The table below lists the minimum direct gap, density and mean nearest-neighbour distance of 8 crystals of space group I4/mmm, calculated with PBEsol in VASP.

| crystal | minimum direct gap (eV) | density (g/cm³) | mean nearest-neighbour distance (Å) |
|---|---|---|---|
| SiO2 | 5.5 | 1.88 | 1.6108 |
| Li6SeS2 | 3.3 | 2.15 | 2.4775 |
| Sr2TiO4 | 2.1 | 5.07 | 2.0999 |
| Li2MgNb2O7 | 2.0 | 4.07 | 2.0107 |
| Li2Ag2I2O | 2.0 | 5.75 | 2.2909 |
| Sr2HgN2 | 0.8 | 6.75 | 2.2277 |
| Ca4CCl4 | 0.7 | 2.74 | 2.6933 |
| BaMg2Sb2 | 0.4 | 4.78 | 3.0426 |

Crystals with a larger mean nearest-neighbour distance tend to have a smaller minimum direct gap. One departure from the trend involves Li6SeS2 and Li2MgNb2O7: Li6SeS2 has the larger mean nearest-neighbour distance of the two (2.4775 Å versus 2.0107 Å) but the larger minimum direct gap (3.3 eV versus 2.0 eV). The mean nearest-neighbour distance is largest for BaMg2Sb2 (3.0426 Å) and smallest for SiO2 (1.6108 Å).